**Debye temperature, elastic constant C11 and elastic constant C44 of crystals of four elements**

Below are calculated Debye temperature, elastic constant C11 and elastic constant C44 for 11 crystals of four elements. Method: MACE-MPA-0, program: MACE.

\begin{tabular}{lrrrr}
\hline
crystal & structure & elastic Debye temperature (K) & C11 (GPa) & C44 (GPa) \\
\hline
TaVBe2B2 & P-6m2 & 868.46 & 683 & 284 \\
TiCo3Pt3Mo & P-4m2 & 403.21 & 366 & 134 \\
Al3NiRhRu & P4mm & 531.36 & 311 & 107 \\
Ba2TaAlO6 & P4/mmm & 509.20 & 285 & 116 \\
PbBiSbO6 & P312 & 296.60 & 184 & 33 \\
CaMgV2P4 & P4/mmm & 448.59 & 179 & 30 \\
Ta4GeSnC4 & P3m1 & 209.31 & 172 & 26 \\
TiAlCuAg & P4mm & 365.16 & 172 & 82 \\
Al2GaInS6 & P-3m1 & 367.79 & 126 & 39 \\
AlGaAg2S4 & I-4 & 253.24 & 75 & 27 \\
Cs4SnPb3Br12 & Im-3m & 131.14 & 44 & 5 \\
\hline
\end{tabular}

Of all the crystals here, Cs4SnPb3Br12 has the lowest Debye temperature, 131.14 K, and TaVBe2B2 the highest, 868.46 K. Elastic constant C44 and Debye temperature tend to move together here. The crystals with a higher elastic constant C44 mostly show a higher Debye temperature.

This does not hold for TiAlCuAg and CaMgV2P4, though: the elastic constant C44 of TiAlCuAg is higher (82 GPa compared with 30 GPa), yet its Debye temperature is lower than that of CaMgV2P4 (365.16 K compared with 448.59 K). The 3 crystals that contain tantalum have a mean Debye temperature of 528.99 K, the others one of 349.64 K.